Values of formation energy, refractive index and elastic constant C11 for 8 crystals of space group Fm-3m that contain oxygen are given below. They were computed with VASP using PBEsol.

```json
[
  {"crystal": "K2NbSbO6", "formation energy (eV/atom)": -2.17, "long-wavelength refractive index": 2.20, "C11 (GPa)": 395.47},
  {"crystal": "K2TaSbO6", "formation energy (eV/atom)": -2.22, "long-wavelength refractive index": 2.13, "C11 (GPa)": 411.07},
  {"crystal": "Sr2ZrPdO6", "formation energy (eV/atom)": -2.49, "long-wavelength refractive index": 2.51, "C11 (GPa)": 360.39},
  {"crystal": "Ba2ZrPbO6", "formation energy (eV/atom)": -2.60, "long-wavelength refractive index": 2.28, "C11 (GPa)": 263.28},
  {"crystal": "NaLiTa2O6", "formation energy (eV/atom)": -2.67, "long-wavelength refractive index": 2.30, "C11 (GPa)": 478.62},
  {"crystal": "K2TaNbO6", "formation energy (eV/atom)": -2.70, "long-wavelength refractive index": 2.45, "C11 (GPa)": 434.83},
  {"crystal": "Sr2ZrSnO6", "formation energy (eV/atom)": -2.86, "long-wavelength refractive index": 2.08, "C11 (GPa)": 319.48},
  {"crystal": "Ca2NbAlO6", "formation energy (eV/atom)": -3.09, "long-wavelength refractive index": 2.16, "C11 (GPa)": 342.36}
]
```

Elastic constant C11 and formation energy show no clear relation in this table. Crystals that contain potassium (3 entries) have a mean formation energy of −2.36 eV/atom, the others one of −2.74 eV/atom.